# Data: effective electron mass and band gap of crystals that contain hydrogen

The table lists effective electron mass and band gap for 7 crystals that contain hydrogen, calculated with LDA in GPAW. The calculations use structures relaxed earlier with r2SCAN. The column of mean atomic mass follows directly from each formula.

| crystal | electron mass (mₑ) | mean atomic mass (u) | band gap (eV) |
|---|---|---|---|
| Na2H6SeSO10 (P1) | 0.785 | 16.2 | 4.029 |
| NaH3SeO5 (Cc) | 0.618 | 18.5 | 3.791 |
| KHF2 (I4/mcm) | 0.557 | 19.5 | 6.867 |
| MgCdB4H16 (Cmm2) | 0.557 | 8.9 | 4.177 |
| CsKH2F4 (I422) | 0.515 | 31.3 | 6.190 |
| CsHF2 (I4/mcm) | 0.483 | 43.0 | 6.264 |
| PbHCl (P4/nmm) | 0.235 | 81.2 | 1.493 |

Effective electron mass ranges from 0.235 mₑ for PbHCl to 0.785 mₑ for Na2H6SeSO10. As a tendency, mean atomic mass is lower in crystals whose effective electron mass is larger. NaH3SeO5 and MgCdB4H16 depart from this. The effective electron mass of NaH3SeO5 is larger (0.618 mₑ against 0.557 mₑ), but its mean atomic mass is higher (18.5 u against 8.9 u).